Here are minimum direct gap, ionisation energy and electron affinity of 6 films that contain antimony. Every number comes from a PBE calculation in PySCF. Structures were not relaxed at this level but taken from an LDA relaxation.

```
crystal,crystal structure,film,minimum direct gap (eV),ionisation energy (eV),electron affinity (eV)
AlIn2Sb3(11-20),P3m1,4.5 Å,1.4,4.8,3.6
InSb(11-20),wurtzite,9.1 Å,1.2,4.7,3.6
In5Bi2Sb3(110),–,"11 Å, Bi at the surface",0.6,4.1,3.6
In5Sb3As2(110),–,"11 Å, As at the surface",0.5,4.5,4.0
Ga3SbAs2(10-10),–,"10 Å, Sb at the surface",0.4,4.0,3.8
In5Sb3P2(110),–,"11 Å, P at the surface",0.4,4.7,4.3
```

Sorting by electron affinity roughly reverses the order by minimum direct gap, with a larger electron affinity usually meaning a smaller minimum direct gap. The tendency breaks for In5Sb3As2(110) and Ga3SbAs2(10-10). Although the electron affinity of In5Sb3As2(110) (4.0 eV) is larger than that of Ga3SbAs2(10-10) (3.8 eV), the minimum direct gap of In5Sb3As2(110) (0.5 eV) is larger than that of Ga3SbAs2(10-10) (0.4 eV).